## Calculated values: substitution energy and change in volume per atom of antimony-doped crystals that contain sulfur

All values below are calculated results, not measurements: substitution energy and change in volume per atom of 12 antimony-doped crystals that contain sulfur, obtained with PBEsol using the unnamed code.

```
crystal       crystal structure                      defect  substitution energy (eV)  change in volume (%)
Zn5TeSe2S2                 Imm2  Sb-doped, cell of 30 atoms                     2.564                   1.5
Cu3PS4                   Pmn2_1  Sb-doped, cell of 32 atoms                     2.097                   2.6
Ag2HgSiSe2S2                 C2  Sb-doped, cell of 32 atoms                     1.267                   0.6
HfSn3SeS7                   R3m  Sb-doped, cell of 48 atoms                     0.648                  -0.2
Mg2Zn3S5                    R3m  Sb-doped, cell of 40 atoms                     4.593                   1.5
Cu3AsS4                  Pmn2_1  Sb-doped, cell of 32 atoms                     1.525                   2.7
CdCu2SiS4                Pmn2_1  Sb-doped, cell of 32 atoms                     2.519                   3.4
Sn2PbSe2S                  P3m1  Sb-doped, cell of 24 atoms                     1.251                   0.5
MgZn3TeS3                  P3m1  Sb-doped, cell of 32 atoms                     1.100                  -0.5
In2Ag2Se3S                   C2  Sb-doped, cell of 32 atoms                     1.598                   1.8
Ag5PS4Cl2                  Amm2  Sb-doped, cell of 36 atoms                     1.608                   2.7
Cu2PS4                    I-42m  Sb-doped, cell of 56 atoms                     1.091                   1.0
```

Sorting by substitution energy roughly sorts by change in volume per atom as well, with a higher substitution energy usually meaning a larger change in volume per atom. Compare Sb-doped Zn5TeSe2S2 with Sb-doped Cu3AsS4: substitution energy 2.564 eV against 1.525 eV, so Sb-doped Zn5TeSe2S2 has the higher substitution energy. Its change in volume per atom, 1.5 %, is still smaller than the 2.7 % of Sb-doped Cu3AsS4. Sb-doped Zn5TeSe2S2 and Sb-doped CdCu2SiS4 have nearly the same substitution energy (2.564 eV and 2.519 eV) but clearly different change in volume per atom (1.5 % and 3.4 %). All defects are neutral. Energies refer to atoms exchanged with the pure elements.